We calculate the Poisson's ratio and longitudinal speed of sound of 9 crystals that contain titanium. We use PBEsol and run the calculations in VASP. The table below shows the results. The formula fixes the mean atomic mass. The calculations do not produce it.

```
crystal           structure  mean atomic mass (u)  Poisson's ratio  longitudinal speed of sound (km/s)
SrMgTi2O6             Fm-3m                 30.37            0.263                                8.67
TiSi                   Pnma                 37.98            0.223                                8.27
TiAlN2               P4/mmm                 25.72            0.209                               10.60
TiWO5                Pmc2_1                 44.53            0.286                                3.34
PbTiO3     cubic perovskite                 60.61            0.278                                6.21
TiAlAg                 I4mm                 60.91            0.282                                5.69
Ti2Al3Ag3                Pm                 62.54            0.327                                5.28
TiTa2Si2             P4/mbm                 93.19            0.229                                6.16
TiPdGe         half-Heusler                 75.64            0.337                                5.48
```

- The table shows a trend. The Poisson's ratio is usually lower in crystals whose longitudinal speed of sound is higher.
- An exception is TiPdGe against TiWO5. Its longitudinal speed of sound is higher (5.48 km/s against 3.34 km/s), yet its Poisson's ratio is higher (0.337 against 0.286).
- TiAlN2 shows the lowest Poisson's ratio, 0.209. TiPdGe shows the highest, 0.337.